All the values in the table below come from calculations, not measurements: SCAN in VASP was used to work out the band gap, ionisation energy and electron affinity of 13 single layers. The crystal structures used here had already been relaxed with PBE, which is a different method.

```
crystal  band gap (eV)  ionisation energy (eV)  electron affinity (eV)
Pb4SO3            1.76                     4.4                    2.60
Pb2SO             1.51                     4.4                    2.86
Pb4S3O            1.10                     4.1                    2.96
SbAsN2            2.07                     5.1                    3.02
Mo2TeS3           1.57                     5.6                    4.00
CdO               0.23                     4.4                    4.19
Sb2Te3            0.78                     5.1                    4.29
FePTe3            0.45                     5.3                    4.81
PtSnS4            1.57                     6.5                    4.88
CdSnCl6           3.41                     8.4                    4.97
SnSeS             1.18                     6.5                    5.32
Bi2S3             1.28                     6.7                    5.40
Ga2S3             0.80                     6.9                    6.09
```

There is a tendency here: the higher the ionisation energy, the larger the electron affinity. It does not hold for every pair. Compared with Pb4S3O, Pb4SO3 has the higher ionisation energy (4.4 eV against 4.1 eV), yet its electron affinity of 2.60 eV is smaller than the 2.96 eV of Pb4S3O. The same thing happens with SbAsN2 and CdO. Although SbAsN2 has a higher ionisation energy than CdO (5.1 eV versus 4.4 eV), its electron affinity is smaller (3.02 eV versus 4.19 eV). Among the crystals in the table, 3 contain tin. Their mean ionisation energy is 7.1 eV, whereas the mean for the others is 5.2 eV. Of the crystals in the table, CdSnCl6 has the highest ionisation energy, at 8.4 eV, and Pb4S3O has the lowest, at 4.1 eV.